For this screening we calculated the electron affinity and ionisation energy of 8 films that contain palladium using r2SCAN as implemented in VASP 6.6.1, and the results are collected in the table. The crystal structures were relaxed beforehand with PBE.

```
crystal         crystal structure    film  electron affinity (eV)  ionisation energy (eV)
K2PdCl6(111)                Fm-3m  11.5 Å                     5.7                    7.20
PdSe2(001)                   Pa-3   6.2 Å                     5.2                    5.32
PdAs2(001)                   Pa-3   6.1 Å                     4.9                    5.06
CdPdO2(110)                  Pmna   3.5 Å                     4.8                    5.64
PdSbTe(001)                 P2_13   6.6 Å                     4.7                    4.79
Pd2TeSe3(100)                P2_1   6.1 Å                     4.4                    5.25
Rb2PdC2(11-20)              P-3m1  10.9 Å                     1.0                    2.28
Sr2PdO3(100)                 Immm   3.6 Å                     0.9                    1.67
```

As a rule, though not without exceptions, a crystal with a higher ionisation energy in this table also has a larger electron affinity. Compare CdPdO2(110) with PdSe2(001): the ionisation energy is higher for CdPdO2(110) (5.64 eV against 5.32 eV), while the electron affinity is smaller (4.8 eV against 5.2 eV). At the top of the range, the electron affinity of K2PdCl6(111) is largest, at 5.7 eV. At the bottom sits Sr2PdO3(100), with 0.9 eV.